The following values of mean nearest-neighbour distance and density were obtained from PET-OMat-S calculations in UPET 0.3.1 for 7 crystals that contain iron. Unlike the other columns, the mean atomic mass is not calculated but taken from the formula.

| crystal | mean atomic mass (u) | mean nearest-neighbour distance (Å) | density (g/cm³) |
|---|---|---|---|
| VFeO4 (Cmcm) | 28 | 1.7823 | 3.8 |
| FeN (rock salt) | 35 | 2.0164 | 7.1 |
| GaFe3P (Pm-3m) | 54 | 2.2555 | 6.2 |
| MnFeNi (Cm) | 56 | 2.4205 | 8.8 |
| FeCo2Pt (Heusler) | 92 | 2.5391 | 12.1 |
| FeNiPdPt (Cmmm) | 104 | 2.5976 | 12.7 |
| GdFePt (Imma) | 136 | 2.7575 | 12.7 |

Of all crystals listed, GdFePt has the largest mean nearest-neighbour distance (2.7575 Å), while VFeO4 has the smallest (1.7823 Å). Sorted by mean nearest-neighbour distance, the crystals stand in exactly the same order as when sorted by mean atomic mass, without exception.